The volume per atom and maximum zone-centre phonon frequency without LO shift of 14 crystals that contain tin were computed in LAMMPS 22 Jul 2025 at the rigid-ion Morse level and are listed here.

| crystal | structure | volume per atom (Å³) | max. phonon at Γ, no LO shift (cm⁻¹) |
|---|---|---|---|
| SnSiO4 | P-6m2 | 22.521 | 1046 |
| SrCaZrSnO6 | P4/mmm | 13.740 | 953 |
| ZnSnO3 | I4/mcm | 11.956 | 941 |
| SnSiO4 | P2_12_12 | 10.084 | 908 |
| SrSnO3 | I4/mcm | 13.383 | 860 |
| Mg4SiGeSn2O12 | R3 | 10.213 | 857 |
| BaAl2SnO6 | Imm2 | 11.058 | 853 |
| BaSc2SnO6 | R32 | 13.231 | 847 |
| BaCaSn2O6 | Imm2 | 13.359 | 843 |
| Sr2MgSn2O7 | P-42_1m | 17.641 | 817 |
| Ba2SrSn3O9 | P-3m1 | 13.851 | 808 |
| SrCaTiSnO6 | P4mm | 12.485 | 798 |
| Ba2CaSn3O9 | Cmmm | 13.672 | 786 |
| CaSnO3 | cubic perovskite | 12.939 | 780 |

The volume per atom does not follow the maximum zone-centre phonon frequency without LO shift in any clear way here. SnSiO4 (P-6m2) has the highest maximum zone-centre phonon frequency without LO shift, 1046 cm⁻¹, while CaSnO3 has the lowest, 780 cm⁻¹.

Such calculations leave open whether all of these crystals can be made. A few exist only on paper.